# Lattice parameter c, Young's modulus and linear thermal expansion coefficient at 300 K calculated for crystals of space group I4_1/a

The table below lists the lattice parameter c, Young's modulus and linear thermal expansion coefficient at 300 K of 16 crystals of space group I4_1/a, all calculated with PET-OMAD-S in UPET.

| crystal | c (Å) | Young's modulus (GPa) | linear thermal expansion at 300 K (×10⁻⁶/K) |
|---|---|---|---|
| HfSiO4 | 10.3887 | 296.10 | 5 |
| SrWS4 | 15.4245 | 35.06 | 16 |
| HfGeO4 | 10.4540 | 249.94 | 5 |
| WPbO4 | 11.9374 | 61.98 | 15 |
| GeSnO4 | 10.6819 | 144.98 | 8 |
| SrMoO4 | 11.8961 | 83.96 | 13 |
| BiAsO4 | 11.6780 | 118.69 | 10 |
| CaMoO4 | 11.3123 | 92.19 | 14 |
| CaMoS4 | 14.8335 | 39.61 | 17 |
| ZrSiO4 | 10.4634 | 278.25 | 5 |
| KTcO4 | 12.6334 | 27.59 | 43 |
| ZrGeO4 | 10.5274 | 236.18 | 5 |
| BiVO4 | 11.5604 | 128.56 | 12 |
| MoPbO4 | 11.9903 | 66.52 | 16 |
| BaWO4 | 12.5677 | 64.72 | 12 |
| InAsO4 | 11.1792 | 135.69 | 9 |

As a broad tendency, the crystals with the higher Young's modulus are those with the smaller linear thermal expansion coefficient at 300 K, but the tendency admits exceptions. One departure from the rule is found in CaMoO4, whose Young's modulus of 92.19 GPa is higher than the 64.72 GPa of BaWO4, while its linear thermal expansion coefficient at 300 K of 14 ×10⁻⁶/K is larger than the 12 ×10⁻⁶/K of BaWO4. Taking the 3 crystals that contain germanium on their own, we find a mean linear thermal expansion coefficient at 300 K of 6 ×10⁻⁶/K. For the remaining crystals the mean is 14 ×10⁻⁶/K.